## Computed band gap and volume per atom of selected crystals that contain oxygen

Using SIESTA at the vdW-DF-cx level, we calculated the band gap and volume per atom of 11 crystals that contain oxygen. The values are listed below. No calculation was needed for the mean atomic mass, which is obtained from the formula.

```
crystal	structure	band gap (eV)	volume per atom (Å³)	mean atomic mass (u)
Li2ZrO3	C2/c	3.780	10.18	26
LiGaO2	Cmmm	2.675	11.50	27
Ti3WO8	P2/m	0.000	10.65	38
BaSrTi2O6	Pm	1.922	12.36	42
Sr2TiSnO6	P4/mmm	2.568	12.80	44
Y2O3	P2_1/m	2.722	13.60	45
TiMnBr2O2	Pmm2	0.220	18.43	49
SrSnO3	cubic perovskite	0.842	13.69	51
NbWO5	I4mm	0.000	18.28	51
BaSnO3	cubic perovskite	0.210	14.46	61
Ca4Bi2O	I4/mmm	0.860	26.02	85
```

Crystals with a higher mean atomic mass tend to have a larger volume per atom as well, although the trend is not perfect. Compare BaSnO3 with TiMnBr2O2: BaSnO3 has the higher mean atomic mass (61 u against 49 u) but the smaller volume per atom (14.46 Å³ against 18.43 Å³). At the top of the range for volume per atom is Ca4Bi2O, with 26.02 Å³. At the bottom is Li2ZrO3, with 10.18 Å³.